### Densities of states at the Fermi level of crystals that contain hafnium

Here we list densities of states at the Fermi level for 8 crystals that contain hafnium. The calculations used r2SCAN and were run in VASP 6.6.1. The crystal structures were relaxed with PBE before these calculations. Note on mean atomic mass: it is derived from the formula alone.

\begin{tabular}{lrrr}
\hline
crystal & structure & DOS at the Fermi level (states/eV per atom) & mean atomic mass (u) \\
\hline
HfNbN2 & Pmmn & 0.276 & 74.85 \\
Hf3CoNi2P3 & Amm2 & 0.538 & 89.41 \\
HfWN2 & P-3m1 & 0.167 & 97.59 \\
HfMoN2 & P-3m1 & 0.241 & 75.61 \\
HfVN2 & P-3m1 & 0.358 & 64.36 \\
HfRuN2 & P-3m1 & 0.529 & 76.89 \\
HfTiN2 & P-3m1 & 0.365 & 63.59 \\
HfTiN2 & Pmmn & 0.283 & 63.59 \\
\hline
\end{tabular}

In this table, the mean atomic mass says little about the density of states at the Fermi level. Among these crystals, the density of states at the Fermi level of Hf3CoNi2P3 is highest, at 0.538 states/eV per atom. The density of states at the Fermi level of HfWN2 is lowest, at 0.167 states/eV per atom. HfMoN2 and HfRuN2 are close in mean atomic mass, with 75.61 u and 76.89 u. Still, their values of density of states at the Fermi level are far apart, 0.241 states/eV per atom and 0.529 states/eV per atom.